### Computed distance to the site's neighbours and maximum gap near the Fermi level across point defects in crystals that contain nitrogen

Set: 13 point defects in crystals that contain nitrogen. Quantities: distance to the site's neighbours and maximum gap near the Fermi level. Source: PBEsol calculations in VASP 6.6.1.

| crystal | crystal structure | defect | mean distance to neighbours (Å) | max. gap near the Fermi level (eV) |
|---|---|---|---|---|
| Ge3N4 | I-43d | Se-doped, cell of 28 atoms | 2.338 | 0.779 |
| HfBrN | – | S-doped, sheet, cell of 24 atoms | 2.814 | 1.921 |
| Sc2InN3 | P-3m1 | Pb-doped, cell of 36 atoms | 2.329 | 0.693 |
| Sc3InN4 | C2/m | 6.25% C | 2.274 | 0.345 |
| NbNO | P2_1/c | 12.5% P | 2.218 | 0.767 |
| Sc5AlN6 | P2/m | 10% Mg | 2.266 | 0.278 |
| Al5GaN6 | P3m1 | C-doped, cell of 48 atoms | 1.948 | 2.076 |
| GaN | zinc blende | C-doped, cell of 32 atoms | 1.950 | 1.619 |
| YScInN3 | P3m1 | Sn-doped, cell of 24 atoms | 2.302 | 0.619 |
| Sc2GaIn2N5 | R3m | 6.67% C | 2.271 | 0.678 |
| Ga3InN4 | Pmn2_1 | 8.33% Sn | 2.079 | 0.662 |
| GaAlN2 | P3m1 | 12.5% C | 1.999 | 0.785 |
| YSc2InN4 | Pmmm | Ge-doped, cell of 32 atoms | 2.154 | 0.644 |

In this set, the maximum gap near the Fermi level does not follow the distance to the site's neighbours. Split the table by whether the crystals contain scandium. The 6 that do have a mean maximum gap near the Fermi level of 0.543 eV. The others have 1.230 eV.